### Table of maximum atomic spin moments for crystals that contain platinum

The following table gathers 10 crystals that contain platinum, together with their maximum atomic spin moments as calculated at the PBEsol level in FLEUR. The mean atomic mass is included for comparison. It follows from the formula rather than from any calculation.

| crystal | structure | mean atomic mass (u) | max. spin moment of an atom (μB) |
|---|---|---|---|
| MnNi9Pt2 | P-3m1 | 81 | 3.30 |
| FePt | CsCl type | 125 | 2.96 |
| Fe5Co2NiPt2 | P4/mmm | 85 | 2.75 |
| Fe4Pt | I4/mmm | 84 | 2.75 |
| MnFeCoPt | Pmm2 | 91 | 2.61 |
| MnFeCo9Pt | P3m1 | 70 | 2.59 |
| CoNi2Pt2 | R3m | 113 | 1.88 |
| CoNi9Pt2 | P4/mmm | 81 | 1.83 |
| FePtB2 | Amm2 | 68 | 1.16 |
| Ni3Pt2 | C2/m | 113 | 0.70 |

Knowing the mean atomic mass of a crystal here tells you little about its maximum atomic spin moment, since the two show no clear connection. For the 3 crystals in the table that contain manganese, the maximum atomic spin moment averages 2.83 μB. The other crystals have a mean maximum atomic spin moment of 2.00 μB.